### Density of states near the Fermi level, maximum zone-centre phonon frequency without LO shift and minimum optical phonon frequency of crystals that contain phosphorus

Using the unnamed code and r2SCAN, we calculated the density of states near the Fermi level, maximum zone-centre phonon frequency without LO shift and minimum optical phonon frequency of 12 crystals that contain phosphorus, and the table that follows lists them for each crystal.

| crystal | structure | DOS within 0.2 eV of the Fermi level (states/eV per atom) | max. phonon at Γ, no LO shift (cm⁻¹) | min. optical phonon at Γ (cm⁻¹) |
|---|---|---|---|---|
| GaIn3P4 | Cmmm | 0.506 | 290 | -49 |
| AlInSbP | P3m1 | 0.021 | 334 | 56 |
| Au2SiP2 | Cmcm | 0.310 | 569 | -106 |
| In2PN | P3m1 | 0.092 | 497 | 62 |
| GaIn4Bi2P3 | Imm2 | 0.050 | 303 | 15 |
| CaCu2P2 | I4/mmm | 0.273 | 374 | -65 |
| YAg2P2 | I4/mmm | 0.379 | 282 | 43 |
| MoP2 | Cmc2_1 | 0.160 | 536 | 217 |
| CsRe2P2 | I4/mmm | 0.655 | 409 | 62 |
| AlGaPN | R3m | 0.117 | 560 | 133 |
| LaIrP | I4_1md | 0.584 | 332 | 82 |
| Ga3BiP2 | P3m1 | 0.096 | 356 | 39 |

As for the density of states near the Fermi level, the two ends of the range are marked by CsRe2P2 with 0.655 states/eV per atom and by AlInSbP with 0.021 states/eV per atom. The density of states near the Fermi level and the maximum zone-centre phonon frequency without LO shift do not appear to be related in any clear way for these crystals. When you look through the phonon frequencies in the table, keep in mind that a negative value stands for an imaginary frequency, so any such value shows that the structure is not stable in this form. Keep in mind that these calculations say nothing about whether every crystal here can be made, and some are known only on paper.